Here are minimum direct gap, ionisation energy and electron affinity for 10 films that contain strontium. Every value was calculated with PBEsol, using SIESTA 5.4.2. Structures came from an earlier relaxation with PBE.

```
crystal          crystal structure                     film  minimum direct gap (eV)  ionisation energy (eV)  electron affinity (eV)
SrCd2Sb2(11-20)              P-3m1                    4.8 Å                     1.52                     4.4                    2.97
SrS(001)                         –  12 Å, Sr at the surface                     2.54                     4.2                    1.61
Sr2HfSnO6(100)                I4/m                    8.7 Å                     2.38                     5.7                    3.38
SrLaI4(001)                   C2/c                   12.4 Å                     0.41                     2.7                    2.30
Sr4Bi2O(100)                I4/mmm                    5.1 Å                     1.05                     2.6                    1.53
SrH2(111)                 fluorite                   13.5 Å                     2.74                     3.8                    2.59
Sr2TiSnO6(100)                I4/m                    5.6 Å                     3.06                     5.1                    2.12
SrCaTi2O6(100)               I-42m                    5.5 Å                     3.17                     5.3                    2.19
SrMg2N2(11-20)               P-3m1                    3.6 Å                     0.70                     2.7                    1.96
SrHfO3(100)                 I4/mcm                    8.7 Å                     3.70                     5.7                    2.02
```

- In general, a larger minimum direct gap comes with a higher ionisation energy in this table.
- Compare Sr2TiSnO6(100) with Sr2HfSnO6(100): Sr2TiSnO6(100) has the larger minimum direct gap, 3.06 eV against 2.38 eV, while its ionisation energy of 5.1 eV is lower than the 5.7 eV of Sr2HfSnO6(100).
- Mean minimum direct gap: 2.67 eV for the 5 crystals that contain oxygen, 1.58 eV for all the others.